# Calculated volume per atom and density for crystals that contain cobalt

We calculated volume per atom and density for 17 crystals that contain cobalt with PBE, using VASP 6.6.1. The table gives the results. The mean atomic mass is not a calculated result but follows from the formula.

| crystal | volume per atom (Å³) | density (g/cm³) | mean atomic mass (u) |
|---|---|---|---|
| TiTaNbCo9 (P4mm) | 11.78 | 10.01 | 71 |
| CoPdSi2 (Pmn2_1) | 13.37 | 6.88 | 55 |
| LiCo6Bi4 (P-6m2) | 17.77 | 10.17 | 109 |
| CoPdSiGe (Pm) | 14.14 | 7.81 | 67 |
| Al3Co2Ag2 (Cm) | 14.72 | 6.68 | 59 |
| Co3Rh (P-6m2) | 11.91 | 9.75 | 70 |
| Al5Co2Ru3 (C2/m) | 12.85 | 7.19 | 56 |
| CoNi2Cu4Ir (Pc) | 12.00 | 10.78 | 78 |
| CoCuPd (P3m1) | 12.96 | 9.77 | 76 |
| TiAl4Co2Pt (Amm2) | 13.64 | 7.13 | 59 |
| Co2PbAs2H2O10 (C2/m) | 11.26 | 5.52 | 37 |
| FeCo2Ni (C2/m) | 11.10 | 8.69 | 58 |
| CoNi2RuSi8 (P4mm) | 13.63 | 5.10 | 42 |
| TaCo (CsCl type) | 14.58 | 13.66 | 120 |
| MgCoGe2N4 (Cm) | 13.46 | 4.39 | 36 |
| Fe2Co3Pd (P3m1) | 12.14 | 9.00 | 66 |
| Al4CoNiCu2 (P4/mmm) | 12.59 | 5.81 | 44 |

Crystals with a higher density mostly have a higher mean atomic mass. Against this tendency, Al5Co2Ru3 has a higher density than Al3Co2Ag2 (7.19 g/cm³ against 6.68 g/cm³) and still a lower mean atomic mass (56 u against 59 u). Al3Co2Ag2 has heavier atoms than Al5Co2Ru3, yet its volume per atom of 14.72 Å³, against 12.85 Å³, outweighs this and makes it the less dense crystal. The highest density is found for TaCo and the lowest density for MgCoGe2N4, at 13.66 g/cm³ and 4.39 g/cm³.